Calculated maximum atomic spin moments of crystals that contain sulfur

The following table holds calculated values. It gives the maximum atomic spin moments for 19 crystals that contain sulfur. The calculations used PBEsol in VASP. The formula of each crystal gives its mean atomic mass. No calculation is involved in that value. The calculations do not settle whether all of these crystals can be made. Some of them are purely hypothetical.

| crystal | structure | max. spin moment of an atom (μB) | mean atomic mass (u) |
|---|---|---|---|
| Mn2SeSO8 | Amm2 | 4.479 | 29 |
| LiFeS2 | C2/m | 1.009 | 32 |
| LiVGaS4 | Imma | 0.970 | 37 |
| TiCr3Cu2S8 | R-3m | 2.611 | 42 |
| LiVSeS | Cm | 1.351 | 42 |
| Cr2CuS4 | P2/m | 2.606 | 42 |
| AlFeAs2S6 | R3m | 2.058 | 43 |
| ZrVS4 | Pc | 1.098 | 45 |
| AlMo4S8 | F-43m | 0.105 | 51 |
| Mn2SeS | P3m1 | 4.329 | 55 |
| CrCdS2 | R3m | 3.511 | 57 |
| MnCdS2 | R3m | 4.281 | 58 |
| CrAgSnS4 | P2/m | 2.772 | 58 |
| La2MnNiS6 | Fm-3m | 2.884 | 58 |
| La2FeSnS6 | Fm-3m | 1.506 | 64 |
| Ba2SrRuS6 | R-3 | 1.202 | 66 |
| Mn2PdSe2S | P3m1 | 3.872 | 68 |
| Co3Sn2S2 | R-3m | 0.315 | 68 |
| MnPb4Te3S2 | C2/m | 4.192 | 133 |

The maximum atomic spin moment ranges from 0.105 μB for AlMo4S8 to 4.479 μB for Mn2SeSO8. In this table, the maximum atomic spin moment and the mean atomic mass show no clear relation. The mean maximum atomic spin moment is 4.006 μB for the 6 crystals that contain manganese. It is 1.624 μB for all other crystals.